This table collects 15 germanium vacancies. Their maximum shift of a host atom and outward shift of the neighbours were calculated with CP2K at the PBE level.

```
crystal    crystal structure                                                                 defect  max. shift of a host atom (Å)  mean outward shift of neighbours (Å)
Si3Ge7                   R3m                             Ge vacancy (site 1 of 7), cell of 29 atoms                           2.29                                  -0.6
Si2GeC                  P3m1                             Ge vacancy (site 3 of 3), cell of 35 atoms                           0.61                                  -0.5
Ge7Sn                   Amm2                             Ge vacancy (site 2 of 5), cell of 31 atoms                           1.58                                  -0.5
SiGe4                   R-3m                             Ge vacancy (site 2 of 4), cell of 29 atoms                           0.46                                  -0.4
Si6GeSn                  R3m                                           Ge vacancy, cell of 31 atoms                           1.24                                  -0.4
Si5Ge2                  R-3m                   Ge vacancy (next to 1 Ge and 3 Si), cell of 41 atoms                           0.54                                  -0.3
Si2GeSn                 Pmm2  Ge vacancy, −2.4% biaxial strain in the (001) plane, cell of 31 atoms                           0.49                                  -0.3
SiGe                      Cm                             Ge vacancy (site 3 of 5), cell of 29 atoms                           0.35                                  -0.2
Si3Ge13                   Cm                            Ge vacancy (site 1 of 10), cell of 31 atoms                           0.30                                  -0.2
Si3Ge4Sn                Pmm2                            Ge vacancy (next to 4 Si), cell of 31 atoms                           0.26                                  -0.2
Si3Ge5                  P3m1                             Ge vacancy (site 2 of 5), cell of 31 atoms                           0.53                                  -0.1
GeBiSbTe4                  –                                    Ge vacancy, sheet, cell of 27 atoms                           0.25                                  -0.1
Ge2Sb2Te5                 Cm                             Ge vacancy (site 1 of 2), cell of 35 atoms                           0.40                                   0.0
SiGe5N8                   Pm                             Ge vacancy (site 1 of 5), cell of 27 atoms                           0.30                                   0.0
GeTe                     R3m                                           Ge vacancy, cell of 31 atoms                           0.15                                   0.0
```

- As a rule of thumb for this set, the larger the outward shift of the neighbours, the smaller the maximum shift of a host atom, with some exceptions.
- One exception is the Ge vacancy in Ge2Sb2Te5. Its outward shift of the neighbours is larger than that of the Ge vacancy in Si3Ge4Sn (0.0 Å against -0.2 Å), yet its maximum shift of a host atom is larger (0.40 Å against 0.26 Å).
- The largest maximum shift of a host atom in this set belongs to the Ge vacancy in Si3Ge7 (2.29 Å). The smallest belongs to the Ge vacancy in GeTe (0.15 Å).